# Distance to the site's neighbours and change in volume per atom of point defects in crystals that contain tin

We used the unnamed code with PBEsol to calculate the distance to the site's neighbours and change in volume per atom of 8 point defects in crystals that contain tin. The table shows what came out.

| crystal | crystal structure | defect | mean distance to neighbours (Å) | change in volume (%) |
|---|---|---|---|---|
| La3SnO3 | C2/m | Ga-doped, cell of 28 atoms | 3.8180 | −0.9 |
| Au6GeSn | Pmm2 | Pb-doped, cell of 32 atoms | 3.0211 | 1.2 |
| In2AuSn2 | C222 | Li-doped, cell of 30 atoms | 2.8341 | −0.2 |
| CdAg2SnSeS3 | Cm | 16.7% Cl | 2.7653 | 3.0 |
| ZnCuAgSnTe4 | I-4 | Ga-doped, cell of 40 atoms | 2.6711 | 0.5 |
| SiSn9 | R3m | 3.7% Al | 2.6203 | −1.3 |
| Si3Ge3Sn2 | Cm | Ga-doped, cell of 32 atoms | 2.4663 | 0.2 |
| MgZnGeSnO6 | R3 | In-doped, cell of 40 atoms | 2.1033 | 2.9 |

The change in volume per atom and the distance to the site's neighbours do not seem to be connected in any clear way here. Of all the crystals in the table, Ga-doped La3SnO3 has the largest distance to the site's neighbours (3.8180 Å) and In-doped MgZnGeSnO6 the smallest (2.1033 Å).